Below are the shear modulus, mean nearest-neighbour distance and maximum zone-centre phonon frequency without LO shift of 14 crystals of four elements. None of these numbers comes from experiment. They were all calculated in the unnamed code at the PBE level.

```
crystal	structure	shear modulus (GPa)	mean nearest-neighbour distance (Å)	max. phonon at Γ, no LO shift (cm⁻¹)
ScAl2GaO6	R3	99.82	1.927	669
AlGaInN3	Cm	82.11	1.959	714
Mg2ZnCdO4	Cm	35.64	2.016	521
SrAg4PbO4	C2	10.93	2.139	471
K4TaSbO6	P3	12.61	2.206	770
BaNb2PbO6	P4/mmm	63.24	2.220	599
CoSnPF	P4/mmm	28.77	2.284	353
V2MnCoP2	R3m	101.93	2.296	379
K4GeCS6	P-62m	6.92	2.371	859
TiTaSi2Ge2	F222	103.46	2.591	357
Ti2TaNbRu4	Pmmm	79.26	2.685	287
Zn2PbSe2S	P-3m1	24.72	2.728	212
Hg2PbSe2S	P-3m1	16.12	2.893	169
Sn3Pb3Te5S	Pmmm	24.39	3.160	143
```

Start with the extremes. Sn3Pb3Te5S has the largest mean nearest-neighbour distance in the table, at 3.160 Å. ScAl2GaO6 has the smallest, at 1.927 Å. A rough rule holds in this set. A higher maximum zone-centre phonon frequency without LO shift tends to come with a smaller mean nearest-neighbour distance. Treat it as a tendency only. Not every pair follows the trend. For K4GeCS6 the maximum zone-centre phonon frequency without LO shift is 859 cm⁻¹ and the mean nearest-neighbour distance is 2.371 Å. For Mg2ZnCdO4 they are 521 cm⁻¹ and 2.016 Å. So K4GeCS6 has the higher maximum zone-centre phonon frequency without LO shift, but its mean nearest-neighbour distance is larger.